A table of formation energy, maximum atomic spin moment and density for crystals of three elements

We calculated the formation energy, maximum atomic spin moment and density for 10 crystals of three elements, using PBEsol in VASP, and collected the results in the table that follows.

| crystal | formation energy (eV/atom) | max. spin moment of an atom (μB) | density (g/cm³) |
|---|---|---|---|
| Fe2CoPd (R-3m) | 0.1003 | 2.7 | 9.48 |
| Co2NiCu (R3m) | 0.0345 | 1.6 | 9.42 |
| MnNiTe2 (P-3m1) | −0.1312 | 3.3 | 8.03 |
| HfCrSb2 (P-3m1) | −0.1941 | 2.7 | 9.08 |
| MgGa6Co6 (P6/mmm) | −0.2441 | 0.6 | 7.93 |
| Ga4Co3Ir (Im-3m) | −0.3231 | 0.2 | 11.04 |
| KFeTe2 (C2/c) | −0.4145 | 2.7 | 4.74 |
| FeCoB2 (Pmn2_1) | −0.4510 | 1.1 | 7.41 |
| CuCrO2 (R-3m) | −1.4544 | 2.8 | 5.69 |
| PrGaO3 (cubic perovskite) | −2.6221 | 1.9 | 7.62 |

Ga4Co3Ir comes out with the highest density in the table, 11.04 g/cm³, while KFeTe2 has the lowest, 4.74 g/cm³. Looking across the table, a higher density tends to come with a higher formation energy.

An exception is Ga4Co3Ir: its density is higher than that of MnNiTe2 (11.04 g/cm³ against 8.03 g/cm³), yet its formation energy is lower (−0.3231 eV/atom against −0.1312 eV/atom). Of the crystals here, 5 contain cobalt. Their mean density is 9.06 g/cm³, against 7.03 g/cm³ for the others.